All values in the table were calculated with PBEsol in VASP and give the linear thermal expansion coefficient at 300 K, shear modulus, formation energy and mean nearest-neighbour distance of 9 crystals that contain scandium.

```
crystal,linear thermal expansion at 300 K (×10⁻⁶/K),shear modulus (GPa),formation energy (eV/atom),mean nearest-neighbour distance (Å)
ScCu2 (I4/mmm),13.5,48,-0.25,2.642
ScGaAg2 (Heusler),18.5,21,-0.34,2.812
ScNiBi (half-Heusler),10.9,60,-0.69,2.670
YSc3B8 (P6/mmm),5.8,187,-0.80,2.045
ScHfNi4Si4 (Cmmm),9.2,75,-0.85,2.371
Y2ScInN4 (P4mm),9.7,89,-1.38,2.277
RbScSe2 (R-3m),16.2,26,-1.60,2.879
YScAlN3 (P3m1),9.0,123,-1.63,2.210
Sc2Si2O7 (C2/m),2.0,72,-3.27,1.715
```

The linear thermal expansion coefficient at 300 K ranges from 2.0 ×10⁻⁶/K for Sc2Si2O7 to 18.5 ×10⁻⁶/K for ScGaAg2. In general, the linear thermal expansion coefficient at 300 K is larger for crystals whose mean nearest-neighbour distance is larger. Against this tendency, ScNiBi has a larger mean nearest-neighbour distance than ScCu2 (2.670 Å and 2.642 Å) and still a smaller linear thermal expansion coefficient at 300 K (10.9 ×10⁻⁶/K and 13.5 ×10⁻⁶/K). Not all of these crystals are necessarily accessible in practice. Some exist only on paper, and the calculations do not settle this.